The table lists 9 crystals that contain sulfur with their shear modulus, volume per atom and minimum optical phonon frequency. All values come from PBE+D3(BJ) calculations run in VASP 6.6.1.

| crystal | shear modulus (GPa) | volume per atom (Å³) | min. optical phonon at Γ (cm⁻¹) |
|---|---|---|---|
| YBiS2O (P4/nmm) | 32 | 21.05 | 31 |
| LuBiS2O (P4/nmm) | 30 | 20.69 | 26 |
| CrMoS4 (P-6m2) | 44 | 16.43 | 39 |
| HfMoS4 (P-6m2) | 26 | 19.18 | 24 |
| TiMoS4 (P-6m2) | 32 | 17.73 | 34 |
| In2SeS (P3m1) | 16 | 27.70 | 23 |
| Ga2SeS (P6_3mc) | 20 | 22.99 | 24 |
| MoSeS (P6_3mc) | 44 | 18.41 | 33 |
| HfNbS4 (P2/m) | 36 | 19.68 | 91 |

HfNbS4 has the highest minimum optical phonon frequency here, 91 cm⁻¹. In2SeS has the lowest, 23 cm⁻¹. Put the minimum optical phonon frequency next to the shear modulus. Where the minimum optical phonon frequency is higher, the shear modulus is mostly higher as well. Compare HfNbS4 with MoSeS. The minimum optical phonon frequency is 91 cm⁻¹ for HfNbS4 and 33 cm⁻¹ for MoSeS. The shear modulus is 36 GPa for HfNbS4 and 44 GPa for MoSeS. So here the trend breaks, since the shear modulus of HfNbS4 is lower.